This table covers 11 point defects in crystals that contain germanium. It shows the gap between filled and empty levels and substitution energy of each. The values were computed with HSE06, using VASP 6.6.1.

| crystal | crystal structure | defect | gap between filled and empty levels (eV) | substitution energy (eV) |
|---|---|---|---|---|
| CdGeAs2 | I-42d | Al-doped, cell of 40 atoms | 0.00 | -0.3 |
| Mg8SiGe3 | Pm-3m | Bi-doped, cell of 24 atoms | 0.00 | 0.6 |
| CuAgHgGeTe4 | I-4 | Na-doped, cell of 40 atoms | 0.00 | -0.8 |
| GeSe2 | I-42d | I-doped, cell of 48 atoms | 0.72 | 1.3 |
| GeTe | R3m | Sn-doped, cell of 54 atoms | 0.83 | -0.3 |
| Ge3N4 | P6_3/m | Se-doped, cell of 42 atoms | 2.32 | 6.0 |
| MgGeN2 | Pna2_1 | As-doped, cell of 32 atoms | 3.13 | 2.8 |
| GeO2 | P4_12_12 | Se-doped, cell of 24 atoms | 3.67 | 2.8 |
| Zr3GeO8 | I-42m | S-doped, cell of 24 atoms | 3.95 | 4.9 |
| BaGeB2O6 | R-3 | S-doped, cell of 40 atoms | 5.02 | 4.1 |
| Sc2Ge2O7 | C2/m | Sn-doped, cell of 33 atoms | 5.90 | 1.3 |

- The substitution energy mostly grows with the gap between filled and empty levels. A few crystals may break this pattern.
- Sn-doped Sc2Ge2O7 and Se-doped Ge3N4 go against this tendency. Sn-doped Sc2Ge2O7 has the larger gap between filled and empty levels, 5.90 eV against 2.32 eV. Yet its substitution energy is lower, 1.3 eV against 6.0 eV.
- Split the table by whether the crystals contain oxygen. The 4 that do have a mean gap between filled and empty levels of 4.63 eV. The rest have 1.00 eV.

We treat neutral defects only. Atoms are exchanged with the pure elements in the energies given.